### Density, Young's modulus, mean nearest-neighbour distance and maximum zone-centre phonon frequency without LO shift for a set of crystals of space group P2_1

This table gives the density, Young's modulus, mean nearest-neighbour distance and maximum zone-centre phonon frequency without LO shift of 9 crystals of space group P2_1. The figures were calculated, using PBEsol within the unnamed code.

```
crystal,density (g/cm³),Young's modulus (GPa),mean nearest-neighbour distance (Å),"max. phonon at Γ, no LO shift (cm⁻¹)"
ZnH4SN2,2.690,42.7,1.33,3323.63
SiCO4,2.921,145.8,1.45,1221.18
WMoO6,5.653,114.8,1.78,1014.25
NbAlO4,5.208,283.0,1.90,821.32
ScTaO4,7.455,256.7,2.01,811.19
LuTaO4,10.140,235.8,2.03,787.71
YNbO4,5.780,200.9,2.01,756.21
Re2SiGe,14.016,250.9,2.42,433.11
Ru2SiGe,9.318,258.7,2.41,426.02
```

As a general trend, a crystal with a higher maximum zone-centre phonon frequency without LO shift tends to have a smaller mean nearest-neighbour distance. One case running against this is LuTaO4, whose maximum zone-centre phonon frequency without LO shift (787.71 cm⁻¹) exceeds that of YNbO4 (756.21 cm⁻¹) while its mean nearest-neighbour distance (2.03 Å) is larger than that of YNbO4 (2.01 Å). For the maximum zone-centre phonon frequency without LO shift, the extremes are ZnH4SN2 (3323.63 cm⁻¹) and Ru2SiGe (426.02 cm⁻¹), the former being the highest and the latter the lowest.